I calculated the net spin moment per atom and density of states near the Fermi level of 6 crystals that contain lead with SCAN in VASP, and the table below lists the results. The structures are not relaxed at this level. I took them from an r2SCAN relaxation done beforehand. The mean atomic mass is not a result of the calculations. It follows from the formula.

| crystal | mean atomic mass (u) | net moment per atom (μB) | DOS within 0.2 eV of the Fermi level (states/eV per atom) |
|---|---|---|---|
| Mn2AlGaPb2 (P4mm) | 103 | 1.200 | 0.44 |
| TiVPb2O6 (P4/mmm) | 61 | 0.100 | 0.19 |
| FeCo2Pb (Heusler) | 95 | 1.500 | 0.18 |
| NbFePb2O6 (P4/mmm) | 66 | 0.483 | 0.12 |
| ZrRuPb2O6 (Fm-3m) | 70 | 0.000 | 0.61 |
| CaRu2PbO6 (I-42m) | 55 | 0.073 | 0.45 |

The net spin moment per atom of FeCo2Pb, 1.500 μB, is the largest net spin moment per atom here, while that of ZrRuPb2O6, 0.000 μB, is the smallest net spin moment per atom. Crystals with a higher density of states near the Fermi level mostly have a smaller net spin moment per atom, though not in every case. One exception is Mn2AlGaPb2: its density of states near the Fermi level is higher than that of TiVPb2O6 (0.44 states/eV per atom against 0.19 states/eV per atom), yet its net spin moment per atom is larger (1.200 μB against 0.100 μB).